Calculated work function and density of states near the Fermi level for films with (100) faces

Here are work function and density of states near the Fermi level for 13 films with (100) faces. None of these are measured. They were calculated with r2SCAN in VASP. Before these calculations, the structures had been relaxed with PBEsol.

```
crystal        crystal structure                    film  work function (eV)  DOS within 0.2 eV of the Fermi level (states/eV per atom)
LaNi2Ge2(100)             I4/mmm                   6.2 Å                3.84                                                       0.65
TiAl3(100)                I4/mmm                   5.7 Å                4.44                                                       0.76
TaW(100)                    C2/m                  16.0 Å                4.03                                                       0.78
SrRu2As2(100)             I4/mmm                   8.3 Å                3.99                                                       0.69
InNi2Bi(100)              Pmn2_1                   6.0 Å                4.45                                                       0.64
YRu2Si2(100)              I4/mmm                   4.1 Å                4.37                                                       0.92
HfSi2(100)                  Cmcm                   7.3 Å                4.68                                                       0.61
NbWO4(100)               P-42_1m                   4.9 Å                4.58                                                       0.42
CoNiSiGe(100)               P2_1                  13.5 Å                4.68                                                       0.51
TiCd(100)                 P4/nmm                   7.2 Å                3.67                                                       1.19
TiNbO4(100)                    –  10 Å, O at the surface                4.77                                                       0.38
RuP(100)                    Pnma                   8.2 Å                4.96                                                       0.74
CeNi2Ge2(100)             I4/mmm                   8.2 Å                3.98                                                       1.39
```

The work function ranges from 3.67 eV for TiCd(100) to 4.96 eV for RuP(100). Work function and density of states near the Fermi level tend to move in opposite directions. Where the work function is larger, the density of states near the Fermi level is usually lower. Compare YRu2Si2(100) with LaNi2Ge2(100). YRu2Si2(100) has the larger work function: 4.37 eV against 3.84 eV. Its density of states near the Fermi level is higher, though: 0.92 states/eV per atom against 0.65 states/eV per atom. RuP(100) versus NbWO4(100) is likewise an exception. Work function: 4.96 eV for RuP(100), 4.58 eV for NbWO4(100). So RuP(100) has the larger work function. Density of states near the Fermi level: 0.74 states/eV per atom for RuP(100), 0.42 states/eV per atom for NbWO4(100). So its density of states near the Fermi level is higher. TaW(100) and CeNi2Ge2(100) have nearly the same work function: 4.03 eV and 3.98 eV. Their density of states near the Fermi level differs clearly: 0.78 states/eV per atom against 1.39 states/eV per atom.